This entry holds the transverse speed of sound and volume per atom of 10 crystals of space group R3m, as calculated with PET-OMat-S in UPET.

| crystal | transverse speed of sound (km/s) | volume per atom (Å³) |
|---|---|---|
| HfTaNb2C4 | 4.02 | 11.62 |
| MgBe3SeS3 | 3.78 | 17.13 |
| NaLiMgMn3O8 | 3.67 | 10.98 |
| ZrTiWC2 | 3.62 | 12.89 |
| ZrVWC2 | 3.50 | 12.29 |
| ScInN2 | 3.06 | 15.36 |
| Mg5Se2S3 | 2.61 | 24.58 |
| Al5NiPt | 2.30 | 14.95 |
| VCu3Se3S | 2.08 | 21.57 |
| Hg2TeSe | 1.38 | 33.89 |

- On the whole, the transverse speed of sound falls as the volume per atom rises: where the volume per atom is larger, the transverse speed of sound is mostly lower.
- The tendency does not hold for MgBe3SeS3 and ZrVWC2. Although MgBe3SeS3 has the larger volume per atom, 17.13 Å³ compared with 12.29 Å³, its transverse speed of sound of 3.78 km/s is higher than the 3.50 km/s of ZrVWC2.
- Of all entries, Hg2TeSe shows the largest volume per atom (33.89 Å³) and NaLiMgMn3O8 the smallest (10.98 Å³).